Calculations with PBE in Quantum ESPRESSO 7.5 gave the lattice parameter a and c-axis product of resistivity and mean free path of 12 crystals of space group P3m1, which are listed here. The mean atomic mass is derived from the formula of each crystal and is not a calculated quantity.

```
crystal  mean atomic mass (u)   a (Å)  c-axis product of resistivity and mean free path (×10⁻¹⁶ Ω m²)
NiPtRu2                   114  2.7246                                                           7.007
AlWN2                      60  2.9973                                                           7.814
ZrHfCN                     74  3.2171                                                           8.393
NbVCN                      42  2.9120                                                          10.085
FeNi2Rh                    69  2.6084                                                          13.427
ZrNbCN                     53  3.1492                                                          15.173
TaVN2                      65  3.0915                                                          18.595
NbCrCN                     43  2.8555                                                          19.785
NbMoCN                     54  2.9320                                                          22.204
Hf2AlCu                   112  3.1017                                                          26.196
Ti2AlCu                    47  2.8703                                                          51.906
HfMoCN                     75  3.0252                                                         124.085
```

In these data, the c-axis product of resistivity and mean free path gives no clear indication of the lattice parameter a. Averaged over the 3 crystals that contain hafnium, the c-axis product of resistivity and mean free path is 52.891 ×10⁻¹⁶ Ω m², against 18.444 ×10⁻¹⁶ Ω m² for the rest. The c-axis product of resistivity and mean free path ranges from 7.007 ×10⁻¹⁶ Ω m² for NiPtRu2 to 124.085 ×10⁻¹⁶ Ω m² for HfMoCN.